Change in volume per atom and distance to the site's neighbours of bismuth-doped crystals that contain oxygen

Here the change in volume per atom and distance to the site's neighbours of 17 bismuth-doped crystals that contain oxygen are shown. Each value was calculated in MACE 0.3.16, with MACE-MPA-0 as the method.

| crystal | crystal structure | defect | change in volume (%) | mean distance to neighbours (Å) |
|---|---|---|---|---|
| WO3 | P4/ncc | Bi-doped, cell of 32 atoms | 1.04 | 2.086 |
| SiGeO4 | Cmmm | Bi-doped, cell of 24 atoms | 7.37 | 2.103 |
| SrHfO3 | cubic perovskite | Bi-doped, cell of 40 atoms | 1.76 | 2.145 |
| Si2GeSnO8 | Pm | Bi-doped, cell of 48 atoms | 1.60 | 2.160 |
| SiGe2SnO8 | Cmm2 | Bi-doped, cell of 24 atoms | 7.57 | 2.166 |
| SiO2 | P6_322 | Bi-doped, cell of 36 atoms | 3.96 | 2.170 |
| SrSnO3 | Imma | Bi-doped, cell of 30 atoms | 2.98 | 2.197 |
| VO2 | P4_2/mnm | Bi-doped, cell of 24 atoms | 5.92 | 2.210 |
| BaZrO3 | cubic perovskite | Bi-doped, cell of 40 atoms | 1.47 | 2.245 |
| Zr2HfTiO8 | I-4 | Bi-doped, cell of 48 atoms | 2.02 | 2.263 |
| MgZnO2 | P3m1 | Bi-doped, cell of 32 atoms | 5.06 | 2.269 |
| ZrO2 | P4_2/nmc | Bi-doped, cell of 24 atoms | 3.15 | 2.270 |
| Al2O3 | R-3c | Bi-doped, cell of 70 atoms | 2.98 | 2.273 |
| ZnSnO3 | R-3 | Bi-doped, cell of 40 atoms | 1.81 | 2.291 |
| InGaZnO4 | R3m | Bi-doped, cell of 28 atoms | 4.66 | 2.292 |
| PbTiO3 | I4/m | Bi-doped, cell of 40 atoms | 0.22 | 2.357 |
| GePbB2O6 | R-3 | Bi-doped, cell of 40 atoms | -1.86 | 2.462 |

- For Bi-doped SiGe2SnO8, the change in volume per atom is largest in the table, at 7.57 %. For Bi-doped GePbB2O6, it is smallest, at -1.86 %.
- If the change in volume per atom and the distance to the site's neighbours of the crystals are compared, no clear pattern is found.
- A mean change in volume per atom of 5.12 % is found for the 4 crystals that contain silicon, and one of 2.40 % for all the others.